## Survey of crystals of four elements: bulk modulus, band gap and maximum zone-centre phonon frequency without LO shift

For 13 crystals of four elements, the bulk modulus, band gap and maximum zone-centre phonon frequency without LO shift were calculated with PBEsol, using VASP. The table collects the results. Unlike the other columns, the mean atomic mass comes from the chemical formula, not from the calculations.

| crystal | structure | bulk modulus (GPa) | band gap (eV) | mean atomic mass (u) | max. phonon at Γ, no LO shift (cm⁻¹) |
|---|---|---|---|---|---|
| CsNaGeBr6 | F-43m | 13.77 | 0.215 | 79 | 213.00 |
| CsMg4As2P | P4/mmm | 29.61 | 1.185 | 51 | 317.97 |
| ZnHg2Te2S | Imm2 | 49.90 | 0.000 | 126 | 230.97 |
| BeCd3TeSe3 | P3m1 | 53.12 | 0.786 | 89 | 498.41 |
| Ga5InSb3As3 | Cm | 56.26 | 0.000 | 88 | 251.68 |
| Be3CdSeS3 | R3m | 78.14 | 0.733 | 39 | 616.91 |
| AlGa2P2N | I-4m2 | 105.08 | 0.617 | 40 | 512.61 |
| AlFeBi2O6 | R3 | 126.31 | 0.790 | 60 | 671.78 |
| Mg2SiSnN4 | I-4 | 152.16 | 2.100 | 31 | 767.44 |
| Ti2CoAuGe2 | Pmn2_1 | 168.04 | 0.000 | 83 | 294.82 |
| NiPtSiGe | Pmm2 | 171.69 | 0.000 | 89 | 389.78 |
| NaTi2BiO6 | Fm-3m | 192.16 | 1.509 | 42 | 868.54 |
| TaCoIrRu | Pmmm | 310.97 | 0.000 | 133 | 215.07 |

There is a tendency for the maximum zone-centre phonon frequency without LO shift to be higher in crystals whose band gap is larger. The tendency does not hold for CsNaGeBr6 and Ga5InSb3As3. The band gap of CsNaGeBr6 is larger (0.215 eV against 0.000 eV), but its maximum zone-centre phonon frequency without LO shift is lower (213.00 cm⁻¹ against 251.68 cm⁻¹). Another exception: CsMg4As2P has a larger band gap than Be3CdSeS3 (1.185 eV against 0.733 eV), yet its maximum zone-centre phonon frequency without LO shift is lower, 317.97 cm⁻¹ compared with 616.91 cm⁻¹. Calculations of this kind do not show whether all of these crystals can be made. Some of them exist only on paper.